For 7 crystals of space group R-3m, the table gives bulk modulus, mean nearest-neighbour distance and formation energy. The values come from r2SCAN+D3(BJ) calculations run in VASP. The column of mean atomic mass is taken from the formulas alone.

\begin{tabular}{lrrrr}
\hline
crystal & mean atomic mass (u) & bulk modulus (GPa) & mean nearest-neighbour distance (Å) & formation energy (eV/atom) \\
\hline
La2GeI2 & 120.85 & 24 & 3.17 & -1.6563 \\
La2GeBr2 & 102.05 & 25 & 3.07 & -1.8710 \\
La2GeCl2 & 84.27 & 27 & 2.97 & -2.0011 \\
Sb2Te3 & 125.26 & 30 & 3.03 & -0.1348 \\
Bi2Te2S & 141.04 & 31 & 3.02 & -0.3562 \\
Sb2Se3 & 96.09 & 35 & 2.83 & -0.2763 \\
Sb4Se3 & 103.42 & 36 & 2.85 & -0.1873 \\
\hline
\end{tabular}

On the whole, bulk modulus runs against mean nearest-neighbour distance: where the mean nearest-neighbour distance is larger, the bulk modulus tends to be lower. The trend does not hold for Sb2Te3 and La2GeCl2. Although the mean nearest-neighbour distance of Sb2Te3 is larger (3.03 Å versus 2.97 Å), its bulk modulus is higher (30 GPa versus 27 GPa). Of all entries, Sb4Se3 has the highest bulk modulus (36 GPa) and La2GeI2 the lowest (24 GPa).